The following table reports calculated minimum direct gaps for 7 crystals of space group Cm, obtained with GLLB-SC in GPAW. Prior to these calculations, the crystal structures were relaxed with r2SCAN. Unlike the other columns, the mean atomic mass does not result from the calculations and is obtained from the formula alone.

| crystal | minimum direct gap (eV) | mean atomic mass (u) |
|---|---|---|
| GeSnTe2 | 0.814 | 111.6 |
| Zn2Cd2TeSe3 | 0.956 | 90.0 |
| Cs4As3Cl3 | 1.207 | 86.3 |
| Al5GaSb6 | 1.488 | 77.9 |
| Zn4TeSe2S | 1.633 | 72.4 |
| Al5GaAs6 | 2.578 | 54.5 |
| Al5GaP6 | 3.112 | 32.5 |

Of all entries, the minimum direct gap is largest for Al5GaP6, at 3.112 eV, and smallest for GeSnTe2, at 0.814 eV. The ranking by minimum direct gap is the precise reverse of the ranking by mean atomic mass. The 3 crystals that contain gallium have a mean minimum direct gap of 2.393 eV, compared with 1.153 eV for the remaining crystals.